Computed values of mean nearest-neighbour distance and net spin moment per atom for crystals of space group P4/mmm that contain oxygen

For this report I calculated the mean nearest-neighbour distance and net spin moment per atom of 11 crystals of space group P4/mmm that contain oxygen with PBEsol, using Quantum ESPRESSO 7.5, and the results are collected in the table. The column with the mean atomic mass only depends on the formula, so it is not a calculated result.

| crystal | mean nearest-neighbour distance (Å) | net moment per atom (μB) | mean atomic mass (u) |
|---|---|---|---|
| Ca2VFeO6 | 1.999 | 0.3 | 28.3 |
| Sr2TiMnO6 | 2.056 | 0.3 | 37.4 |
| CoNiO2 | 2.046 | 0.8 | 37.4 |
| Sr2NbFeO6 | 2.093 | 0.4 | 42.0 |
| BaZrFe2O6 | 2.017 | 0.5 | 43.6 |
| SrFeO2 | 2.086 | 0.7 | 43.9 |
| Sr3Fe2CoO6 | 2.078 | 0.7 | 44.1 |
| HfTi2PbO6 | 2.067 | 0.0 | 57.7 |
| Ba2TaRuO6 | 2.148 | 0.1 | 65.3 |
| BaRu3Pb2O9 | 2.131 | 0.3 | 66.6 |
| TiTaPb2O6 | 2.133 | 0.1 | 73.9 |

The mean nearest-neighbour distance ranges from 1.999 Å for Ca2VFeO6 to 2.148 Å for Ba2TaRuO6. In general I found that a larger mean nearest-neighbour distance goes together with a higher mean atomic mass, but not in every case. An example that breaks the pattern is Sr2NbFeO6 compared with HfTi2PbO6. Its mean nearest-neighbour distance (2.093 Å) is larger than that of HfTi2PbO6 (2.067 Å), and still its mean atomic mass (42.0 u) is lower than the 57.7 u of HfTi2PbO6. A further exception in my data is Sr2TiMnO6 compared with BaZrFe2O6. Although the mean nearest-neighbour distance of Sr2TiMnO6 is larger (2.056 Å, against 2.017 Å for BaZrFe2O6), its mean atomic mass is lower, at 37.4 u compared with 43.6 u.